**Computed Young's modulus, Poisson's ratio and elastic constant C13 for crystals of two elements**

Here are 18 crystals of two elements, each with its Young's modulus, Poisson's ratio and elastic constant C13. The numbers come from calculations with Tersoff, run in LAMMPS.

```
crystal  structure  Young's modulus (GPa)  Poisson's ratio  C13 (GPa)
ZnO       wurtzite                    129           0.3531        109
GaAs      wurtzite                    100           0.2736         47
Si13Ge         R3m                    133           0.2693         50
Si9Ge          R3m                    133           0.2669         49
Si11Ge3        R3m                    134           0.2590         47
Si7Ge3         R3m                    135           0.2521         45
Si9Ge5         R3m                    137           0.2446         43
SiGe         P-6m2                    137           0.2348         40
SiGe          P3m1                    139           0.2337         40
SiGe         P-3m1                    137           0.2317         40
SiGe      wurtzite                    140           0.2296         40
SiC          I-4m2                    335           0.2220        155
Si5Ge9         R3m                    139           0.2215         37
Si3Ge7         R3m                    138           0.2177         36
SiGe9        I-4m2                    139           0.2024         47
SiGe9          R3m                    139           0.2022         33
SiC            R3m                    430           0.1806         64
SiC         P6_3mc                    430           0.1802         64
```

Knowing the elastic constant C13 of a crystal here says little about its Poisson's ratio.